We calculated the band gap and mean nearest-neighbour distance of 8 crystals that contain calcium with LDA in SIESTA 5.4.2, and the table collects the results. Only the mean atomic mass is taken from the formula. The other values are calculated.

| crystal | structure | band gap (eV) | mean atomic mass (u) | mean nearest-neighbour distance (Å) |
|---|---|---|---|---|
| Ca2TiRuO6 | Pmm2 | 0.00 | 33 | 2.0132 |
| Ca2CuCl2O2 | I4/mmm | 0.00 | 35 | 2.2812 |
| CaMg2PN | P4/mmm | 0.28 | 27 | 2.2980 |
| Ca2N | R-3m | 0.00 | 31 | 2.3710 |
| Ca3TeC | Pm-3m | 0.00 | 52 | 2.6462 |
| Ca4Se3O | Pm-3m | 1.91 | 52 | 2.8041 |
| Ca4BiI5 | I4/mmm | 1.63 | 100 | 3.0623 |
| Ca3Bi2 | P-3m1 | 0.43 | 108 | 3.1561 |

A larger band gap tends to go with a larger mean nearest-neighbour distance in this table. CaMg2PN and Ca3TeC go against this tendency: CaMg2PN has the larger band gap (0.28 eV against 0.00 eV), yet its mean nearest-neighbour distance, 2.2980 Å, is smaller than that of Ca3TeC, 2.6462 Å. Another exception is Ca4Se3O compared with Ca3Bi2. Although Ca4Se3O has the larger band gap, 1.91 eV against 0.43 eV for Ca3Bi2, it has a smaller mean nearest-neighbour distance: 2.8041 Å against 3.1561 Å.

Measured band gaps are usually larger than those obtained with LDA. Calculations of this kind do not show whether all of these crystals can be made. Some of them exist only on paper.